## Calculated band gap and lattice parameter c of crystals of space group I-42d that contain selenium

Each of the 7 crystals of space group I-42d that contain selenium in the table was calculated with PBEsol using the unnamed code, and the columns give their band gap and lattice parameter c.

```
crystal  band gap (eV)    c (Å)
TlAgSe2          0.000  12.2297
Cd2SeS           0.718  11.8905
InAgSe2          0.000  11.8811
GaAuSe2          0.000  11.2864
GaAgSe2          0.229  11.1030
AlAgSe2          1.075  11.0312
CuBSe2           1.353   9.6448
```

Cd2SeS and InAgSe2 have nearly the same lattice parameter c (11.8905 Å and 11.8811 Å), but clearly different values of band gap, 0.718 eV and 0.000 eV. Crystals with a larger lattice parameter c tend to have a smaller band gap, although the trend is not without exceptions. An exception is found in Cd2SeS and GaAuSe2, where the crystal with the larger lattice parameter c, Cd2SeS (11.8905 Å against 11.2864 Å), has the larger band gap, 0.718 eV against 0.000 eV.